Results for crystals of three elements: density of states near the Fermi level, degree of spin polarisation near the Fermi level and maximum atomic spin moment

For 7 crystals of three elements, the density of states near the Fermi level, degree of spin polarisation near the Fermi level and maximum atomic spin moment were calculated with rSCAN using VASP and are given below. The structures used here were obtained from an earlier relaxation with LDA. Unlike the other columns, the mean atomic mass comes directly from the formula, not from the calculations.

| crystal | DOS within 0.2 eV of the Fermi level (states/eV per atom) | mean atomic mass (u) | degree of spin polarisation (%) | max. spin moment of an atom (μB) |
|---|---|---|---|---|
| Fe2Co2Pt (I4mm) | 0.48 | 84.93 | 46 | 3.0 |
| Fe2Co2Pd (I4mm) | 0.46 | 67.20 | 51 | 3.0 |
| MnCrGa2 (Heusler) | 0.43 | 61.59 | 58 | 2.5 |
| CoNi2Cu (Cmmm) | 0.80 | 59.97 | 63 | 1.9 |
| Fe2Co2Ni (I4mm) | 0.69 | 57.65 | 64 | 2.7 |
| TiTaO4 (P-4m2) | 0.45 | 48.80 | 81 | 0.8 |
| FeHO2 (Pmn2_1) | 0.15 | 22.21 | 100 | 1.0 |

The 4 crystals that contain cobalt have a mean maximum atomic spin moment of 2.6 μB, the others one of 1.4 μB. A higher degree of spin polarisation near the Fermi level mostly goes with a smaller maximum atomic spin moment. Compared with MnCrGa2, Fe2Co2Ni has a higher degree of spin polarisation near the Fermi level, 64 % against 58 %, and nevertheless a larger maximum atomic spin moment, 2.7 μB against 2.5 μB.